Young's modulus and volume per atom of crystals that contain hafnium: calculated values

The table lists the Young's modulus and volume per atom of 10 crystals that contain hafnium, calculated with r2SCAN+rVV10 in VASP.

| crystal | structure | Young's modulus (GPa) | volume per atom (Å³) |
|---|---|---|---|
| HfB2 | P6/mmm | 585 | 9.8 |
| HfGeN2 | R-3m | 268 | 12.6 |
| ZrHfO4 | I-4m2 | 120 | 14.0 |
| HfTiS4 | P-3m1 | 70 | 20.8 |
| HfSeS | R3m | 56 | 23.6 |
| HfSnSe2S2 | P2/m | 50 | 24.4 |
| ZrHfSn2Se4S4 | C2/m | 49 | 24.5 |
| Hf2Se3S | P-3m1 | 61 | 24.5 |
| Hf4TeSe6S | P3m1 | 56 | 25.8 |
| HfSnSe4 | P-3m1 | 52 | 25.9 |

HfSnSe4 has the largest volume per atom in the table, 25.9 Å³, and HfB2 the smallest, 9.8 Å³. Sorting by volume per atom shows a tendency: a larger volume per atom is usually paired with a lower Young's modulus. One exception is Hf4TeSe6S against HfSnSe2S2: Hf4TeSe6S has the larger volume per atom (25.8 Å³ against 24.4 Å³), yet its Young's modulus is higher (56 GPa against 50 GPa). Mean volume per atom: 24.8 Å³ for the 6 crystals that contain selenium, 14.3 Å³ for the rest.